# Computed density and volume per atom for a set of crystals that contain selenium

For 10 crystals that contain selenium, the density and volume per atom were calculated with PBEsol, using the unnamed plane-wave code. The table collects the results. The mean atomic mass in the table follows from the formula alone and needs no calculation.

| crystal | structure | density (g/cm³) | mean atomic mass (u) | volume per atom (Å³) |
|---|---|---|---|---|
| SrSnSe3 | cubic perovskite | 5.11 | 89 | 28.78 |
| CaSnSe3 | cubic perovskite | 4.64 | 79 | 28.31 |
| SnSe2 | rutile | 5.59 | 92 | 27.40 |
| TiTeSe | P3m1 | 6.03 | 85 | 23.37 |
| NaAlSe2 | I4/mcm | 3.86 | 52 | 22.36 |
| LuAgSe2 | R-3m | 8.21 | 110 | 22.30 |
| PtTeSe | P3m1 | 10.18 | 134 | 21.84 |
| Ta4GaSe8 | F-43m | 8.57 | 110 | 21.24 |
| SiSe2 | 2H-MoS2 type | 5.46 | 62 | 18.85 |
| In2Ni3Se2 | R-3m | 8.05 | 81 | 16.60 |

In general, the density is higher where the mean atomic mass is higher, though not in every case. Compare SrSnSe3 with In2Ni3Se2: a higher mean atomic mass for SrSnSe3 (89 u against 81 u) comes with a lower density (5.11 g/cm³ against 8.05 g/cm³). Volume per atom: 28.78 Å³ for SrSnSe3, 16.60 Å³ for In2Ni3Se2. This explains why SrSnSe3 is less dense than In2Ni3Se2 even with the heavier atoms, because density is mass per atom divided by volume per atom.